Net spin moment per atom and work function of films that contain vanadium: calculated values

The net spin moment per atom and work function of 14 films that contain vanadium have been calculated with PBEsol, using GPAW. The results are collected in the following table.

| crystal | crystal structure | film | net moment per atom (μB) | work function (eV) |
|---|---|---|---|---|
| V2Ga4Pb(100) | – | 9 Å, Pb at the surface | 0.026 | 4.07 |
| V2FeRu(110) | P4/mmm | 6.2 Å | 0.033 | 4.75 |
| VAl3(100) | I4/mmm | 7.5 Å | 0.118 | 4.52 |
| TiVGe4(110) | F222 | 8.5 Å | 0.150 | 4.12 |
| VSi2(0001) | P6_422 | 10.5 Å | 0.193 | 4.21 |
| VFe(110) | CsCl type | 16.1 Å | 0.238 | 4.57 |
| TaVO4(100) | Cmmm | 6.6 Å | 0.286 | 4.48 |
| Nb4V2C3(10-10) | – | 8 Å, V at the surface | 0.295 | 3.47 |
| VCuTeO(100) | P4/nmm | 7.2 Å | 0.316 | 4.49 |
| VO2(100) | rutile | 4.5 Å | 0.333 | 5.45 |
| VAlO3(0001) | R-3 | 4.5 Å | 0.400 | 3.43 |
| VAu4(110) | I4/m | 9.0 Å | 0.464 | 4.99 |
| VCr2O6(001) | P4_2/mnm | 12.8 Å | 0.556 | 4.38 |
| Sc2V(11-20) | P-6m2 | 4.7 Å | 0.561 | 3.62 |

For VO2(100) a work function of 5.45 eV was obtained, the largest in the set, and for VAlO3(0001) one of 3.43 eV, the smallest. The net spin moment per atom does not follow the work function in any clear way here.